Calculated density of states near the Fermi level and surface energy of films with (100) faces that contain tungsten

Using VASP at the r2SCAN level, the density of states near the Fermi level and surface energy were obtained for 16 films with (100) faces that contain tungsten. They are listed below.

| crystal | crystal structure | film | DOS within 0.2 eV of the Fermi level (states/eV per atom) | surface energy (J/m²) |
|---|---|---|---|---|
| WMoSi4(100) | Cmmm | 9.0 Å | 0.42 | 2.4 |
| Ta8W(100) | I4/mmm | 9.8 Å | 0.87 | 2.7 |
| WMo8(100) | I4/mmm | 9.4 Å | 0.92 | 3.4 |
| NbWSi4(100) | Cmmm | 9.1 Å | 0.49 | 2.2 |
| AlWMo(100) | I4mm | 8.1 Å | 0.74 | 3.0 |
| WMo2(100) | Fmmm | 7.8 Å | 0.89 | 3.8 |
| TiW(100) | Cmmm | 6.3 Å | 1.60 | 2.9 |
| VWN2(100) | Imm2 | 8.4 Å | 0.37 | 2.8 |
| VWSi4(100) | Cmmm | 11.2 Å | 0.59 | 2.3 |
| WMoN(100) | I-4m2 | 6.3 Å | 0.51 | 2.1 |
| Zr2WSi2(100) | P4/mbm | 13.3 Å | 0.65 | 2.6 |
| TaW(100) | Cmmm | 9.6 Å | 1.14 | 3.7 |
| TiW3(100) | C2/m | 8.9 Å | 0.91 | 3.2 |
| WMo(100) | C2/m | 4.4 Å | 0.96 | 3.1 |
| TiWSi2(100) | Pmn2_1 | 6.0 Å | 0.61 | 1.9 |
| W5Mo(100) | C2/m | 14.2 Å | 0.66 | 4.3 |

Of all the entries, W5Mo(100) has the highest surface energy, at 4.3 J/m². The lowest is that of TiWSi2(100), at 1.9 J/m². On the whole, the density of states near the Fermi level is higher where the surface energy is higher. The tendency does not hold for W5Mo(100) and TiW(100). Although W5Mo(100) has the higher surface energy of the two (4.3 J/m², 2.9 J/m²), its density of states near the Fermi level of 0.66 states/eV per atom is lower than the 1.60 states/eV per atom of TiW(100). Averaged over the 5 crystals that contain silicon, the surface energy is 2.3 J/m², against 3.2 J/m² for the rest.